Each row of the table corresponds to one of 11 crystals that contain nitrogen and gives its bulk modulus, elastic constant C33 and density. The values were calculated with PET-MAD-S 1.6 using UPET 0.3.1.

| crystal | structure | bulk modulus (GPa) | C33 (GPa) | density (g/cm³) |
|---|---|---|---|---|
| YScInN3 | I4mm | 176.06 | 272 | 6.21 |
| Ti2N2O | I4/mmm | 161.68 | 275 | 3.28 |
| AlGa2PN2 | P3m1 | 143.79 | 282 | 4.57 |
| Al2InN3 | I4/mmm | 245.67 | 340 | 5.90 |
| Y3Sc2InN6 | P3m1 | 165.27 | 345 | 5.83 |
| Si3Pb3N8 | R-3m | 193.64 | 409 | 8.30 |
| HfTiNbN3 | I4mm | 234.55 | 424 | 9.25 |
| YScGa2N4 | R-3m | 202.91 | 426 | 6.16 |
| ZrHfN2 | P4mm | 217.69 | 484 | 10.39 |
| YAl2N3 | P-3m1 | 207.78 | 512 | 4.96 |
| TiW2CN2 | P-6m2 | 273.73 | 658 | 12.47 |

Of all entries, TiW2CN2 has the highest bulk modulus, at 273.73 GPa, while AlGa2PN2 has the lowest bulk modulus, at 143.79 GPa. A higher bulk modulus mostly goes together with a higher density in this set, with some exceptions. One departure from this trend is Al2InN3: its bulk modulus of 245.67 GPa is higher than that of Si3Pb3N8 (193.64 GPa), yet its density, 5.90 g/cm³, is lower than the 8.30 g/cm³ of Si3Pb3N8.